# Table: mean nearest-neighbour distance, minimum direct gap and electron affinity of sheets that contain sulfur

The following table covers 14 sheets that contain sulfur. It shows their calculated mean nearest-neighbour distance, minimum direct gap and electron affinity, obtained with PBE+D3(BJ) in the unnamed plane-wave code.

```
crystal                             form  mean nearest-neighbour distance (Å)  minimum direct gap (eV)  electron affinity (eV)
TiSn3SeS7                       2 layers                                2.503                    0.521                     5.9
ZrHfS4                      single layer                                2.548                    1.122                     5.3
Hf2Se3S                         2 layers                                2.614                    0.529                     5.1
Hf3Se5S                         2 layers                                2.624                    0.654                     5.0
InS                             4 layers                                2.534                    1.062                     4.9
Bi4Te3S3                        2 layers                                2.870                    0.617                     4.8
PtS2                            2 layers                                2.391                    1.211                     4.7
WMoS4                           3 layers                                2.403                    1.569                     4.2
Nb2SeS3Br4                      2 layers                                2.429                    1.251                     4.2
ZnGa2S4                         2 layers                                2.284                    1.248                     4.1
Bi2S2O                      single layer                                2.501                    0.955                     4.1
Ga3SeS2                         3 layers                                2.368                    1.577                     4.0
GaS                             4 layers                                2.341                    1.849                     4.0
WS2         turned 180°, S over a hollow                                2.409                    1.906                     3.8
```

- For most crystals here, the minimum direct gap and the mean nearest-neighbour distance change in opposite directions. A larger minimum direct gap usually comes with a smaller mean nearest-neighbour distance.
- WS2 and ZnGa2S4 go against this tendency. WS2 has the larger minimum direct gap of the two (1.906 eV and 1.248 eV), but its mean nearest-neighbour distance of 2.409 Å is larger than that of ZnGa2S4, which is 2.284 Å.
- Of all the crystals here, Bi4Te3S3 has the largest mean nearest-neighbour distance, with 2.870 Å. The smallest mean nearest-neighbour distance is found for ZnGa2S4, with 2.284 Å.